The table covers 12 crystals of space group P4mm that contain arsenic. Each row gives density and minimum direct gap as calculated with PBE, using VASP 6.6.1.

```
crystal       density (g/cm³)  minimum direct gap (eV)
Li2Pt4BiAsO8             9.48                      0.9
Li2Pd4BiAsO8             6.70                      0.8
BaCd2AsP                 5.07                      0.5
CsY2AsC                  3.75                      0.4
BaSr2AsP                 3.32                      1.3
BaMg2AsP                 3.29                      1.2
K2Ca2BiAs                3.24                      1.0
BaCa2AsP                 2.92                      1.8
KNaMg2As2                2.81                      0.9
Na2Ca2SbAs               2.71                      1.1
K2Ca2SbAs                2.67                      1.4
K2Ca2AsP                 2.22                      1.6
```

- The density is highest for Li2Pt4BiAsO8, at 9.48 g/cm³, and lowest for K2Ca2AsP, at 2.22 g/cm³.
- Crystals with a higher density mostly have a smaller minimum direct gap, though not without exception.
- Compare BaSr2AsP with KNaMg2As2. The density is 3.32 g/cm³ for BaSr2AsP and 2.81 g/cm³ for KNaMg2As2. The minimum direct gap is 1.3 eV and 0.9 eV. So BaSr2AsP has the higher density and yet the larger minimum direct gap.
- Another exception comes from Li2Pt4BiAsO8 and CsY2AsC. The density of Li2Pt4BiAsO8 is higher, at 9.48 g/cm³ compared with 3.75 g/cm³ for CsY2AsC, but Li2Pt4BiAsO8 still shows a minimum direct gap of 0.9 eV, which is larger than the 0.4 eV of CsY2AsC.
- The mean density is 6.47 g/cm³ among the crystals that contain bismuth (there are 3) and 3.20 g/cm³ among the others.
- The series BaMg2AsP 3.29 g/cm³, BaCa2AsP 2.92 g/cm³, BaSr2AsP 3.32 g/cm³ changes one element down a group, yet the density goes up at some steps and down at others.